# Calculated density and volume per atom of crystals that contain oxygen

Please find below the density and volume per atom of 9 crystals that contain oxygen, which I calculated with PET-MAD-S 1.6 in UPET 0.3.1. I should add that the mean atomic mass comes from the formula, not from the calculations.

```
crystal    structure  density (g/cm³)  volume per atom (Å³)  mean atomic mass (u)
HfSnPb2O6     P4/mmm            9.700                 13.83                 80.76
NbWCO           Pmma           11.351                 11.15                 76.19
HfO2            Pnma           11.750                  9.92                 70.16
Hf2NbWO8          P1            9.544                 11.04                 63.48
HfSnO4          R-3m            9.244                 10.81                 60.20
TaAlO4          Pbcn            7.511                 10.02                 45.32
SiGe2SnO8       Immm            6.024                  9.65                 35.00
ZnAlNO        Pmc2_1            4.616                 11.01                 30.59
NaCNO            R3m            1.937                 13.93                 16.25
```

The density ranges from 1.937 g/cm³ for NaCNO to 11.750 g/cm³ for HfO2. There is a general tendency for the density to be higher where the mean atomic mass is higher. An exception can be seen in HfSnPb2O6, whose mean atomic mass (80.76 u) is higher than that of HfO2 (70.16 u), while its density (9.700 g/cm³) is lower than that of HfO2 (11.750 g/cm³). One might expect HfSnPb2O6 to be denser than HfO2, since its atoms are heavier. They are, however, spread over more room (13.83 Å³ per atom against 9.92 Å³), and this accounts for its lower density. The 4 crystals that contain hafnium have a mean density of 10.059 g/cm³, the others one of 6.288 g/cm³.